## Elastic constant C11 and shear modulus for a set of crystals of two elements

Calculated elastic constant C11 and shear modulus are given for 14 crystals of two elements, using LDA as implemented in VASP. Mean atomic masses follow directly from the chemical formulae and were not computed.

```
crystal	structure	C11 (GPa)	mean atomic mass (u)	shear modulus (GPa)
VC	rock salt	742	31.5	235
WO3	P6/mmm	401	58.0	118
AlN	wurtzite	396	20.5	124
VO2	rutile	359	27.6	123
TaP	P-62m	220	106.0	57
Ag3Sn	Cu3Au type	143	110.6	29
AlAs	Pa-3	131	51.0	45
Cu2Se	antifluorite	111	68.7	2
ZnSe	P4/nmm	98	72.2	20
BiSb	R3m	98	165.4	25
SrHg	CsCl type	57	144.1	19
Na2Te	antifluorite	38	57.9	12
Li3Cd	Fm-3m	32	33.3	10
HgH2	rutile	27	67.5	9
```

Crystals with a higher elastic constant C11 tend to have a higher shear modulus as well. This does not hold for Cu2Se and SrHg: Cu2Se has the higher elastic constant C11 (111 GPa against 57 GPa), but its shear modulus is lower (2 GPa against 19 GPa). Among all entries, VC has the highest elastic constant C11 at 742 GPa, while HgH2 has the lowest at 27 GPa.